### Films that contain platinum: work function and surface energy

Below, 9 films that contain platinum are compared by their work function and surface energy. Every entry is a calculated result, obtained with LDA in the unnamed code.

```json
[
  {"crystal": "FeCo2Pt(010)", "crystal structure": "C2/m", "film": "3.9 Å", "work function (eV)": 5.07, "surface energy (J/m²)": 2.8},
  {"crystal": "Fe3CoNiPt(11-20)", "crystal structure": "P3m1", "film": "7.9 Å", "work function (eV)": 5.29, "surface energy (J/m²)": 2.6},
  {"crystal": "CoPt(11-20)", "crystal structure": "R-3m", "film": "9.3 Å", "work function (eV)": 5.10, "surface energy (J/m²)": 2.6},
  {"crystal": "PdPtSi2(010)", "crystal structure": "Pmc2_1", "film": "11.9 Å", "work function (eV)": 5.01, "surface energy (J/m²)": 2.4},
  {"crystal": "Cu3Pt(100)", "crystal structure": "P2/m", "film": "4.2 Å", "work function (eV)": 5.59, "surface energy (J/m²)": 2.4},
  {"crystal": "Cu4Pt(10-11)", "crystal structure": "R-3m", "film": "9.0 Å", "work function (eV)": 5.15, "surface energy (J/m²)": 2.1},
  {"crystal": "Pt2SiGe(010)", "crystal structure": "Pmc2_1", "film": "6.0 Å", "work function (eV)": 5.03, "surface energy (J/m²)": 2.0},
  {"crystal": "Au2PtIr(11-20)", "crystal structure": "P-6m2", "film": "4.1 Å", "work function (eV)": 5.38, "surface energy (J/m²)": 2.0},
  {"crystal": "NiPtSiGe(001)", "crystal structure": "P2_1", "film": "14.1 Å", "work function (eV)": 5.02, "surface energy (J/m²)": 1.4}
]
```

The surface energy ranges from 1.4 J/m² for NiPtSiGe(001) to 2.8 J/m² for FeCo2Pt(010). The surface energy and the work function appear to vary independently of each other within this set. Among the 3 entries that contain cobalt, the mean surface energy is 2.7 J/m². Among the other entries, it is 2.0 J/m².